Results on lattice parameter a, lattice parameter b and density for crystals of space group Immm that contain nitrogen

Below are the lattice parameter a, lattice parameter b and density of 8 crystals of space group Immm that contain nitrogen. All values come from PBE calculations run in Quantum ESPRESSO.

```
crystal   a (Å)  b (Å)  density (g/cm³)
Sc3S2N    3.421  5.014            3.772
YIn4N5    3.358  4.792            7.683
Lu2Sc3N5  3.255  4.608            7.549
Zr2NbCN2  3.243  4.527            7.331
YGa4N5    3.094  4.561            6.678
Sc3Al2N5  3.069  4.425            4.127
Ti3CN2    3.021  4.267            5.205
YAl4N5    2.973  4.437            4.469
```

In general, the lattice parameter b is larger where the lattice parameter a is larger, with some exceptions. The trend does not hold for Zr2NbCN2 and YGa4N5. Although Zr2NbCN2 has the larger lattice parameter a (3.243 Å against 3.094 Å), its lattice parameter b is smaller: 4.527 Å against 4.561 Å. Along YAl4N5 4.437 Å, YGa4N5 4.561 Å, YIn4N5 4.792 Å, one element is replaced by the next one down its group, and the lattice parameter b goes up at each step. For lattice parameter b, the range runs from 4.267 Å for Ti3CN2 up to 5.014 Å for Sc3S2N.